## Surface energy and mean nearest-neighbour distance of films with (0001) faces

Using MACE-MPA-0 in MACE, the surface energy and mean nearest-neighbour distance were calculated for 12 films with (0001) faces, and the results are tabulated below.

```
crystal       crystal structure    film  surface energy (J/m²)  mean nearest-neighbour distance (Å)
CdSnO3(0001)                R-3   5.0 Å                  0.601                                 2.10
Zr3Hf(0001)            P6_3/mmc   7.6 Å                  1.509                                 3.08
Cu3Sn(0001)            P6_3/mmc   8.6 Å                  0.844                                 2.65
Sc2O3(0001)                R-3c   7.1 Å                  1.240                                 2.04
Zr(0001)                    hcp  10.2 Å                  1.454                                 3.08
Ti(0001)                    hcp  18.6 Å                  1.872                                 2.83
NbSi2(0001)              P6_422   8.8 Å                  1.946                                 2.59
WMo3(0001)                 R-3m   3.6 Å                  3.094                                 2.47
W3Mo(0001)                 R-3m   3.7 Å                  3.289                                 2.48
LiTaO3(0001)                R-3  14.5 Å                  0.290                                 1.95
Mg3Cd(0001)            P6_3/mmc   7.7 Å                  0.553                                 3.14
LiHg3(0001)            P6_3/mmc   4.8 Å                  0.308                                 3.10
```

No clear link between the surface energy and the mean nearest-neighbour distance appears in these data. The mean surface energy is 0.710 J/m² over the 3 crystals that contain oxygen and 1.652 J/m² over the remainder. Of all the entries, W3Mo(0001) has the highest surface energy, at 3.289 J/m². The lowest surface energy, 0.290 J/m², is found for LiTaO3(0001).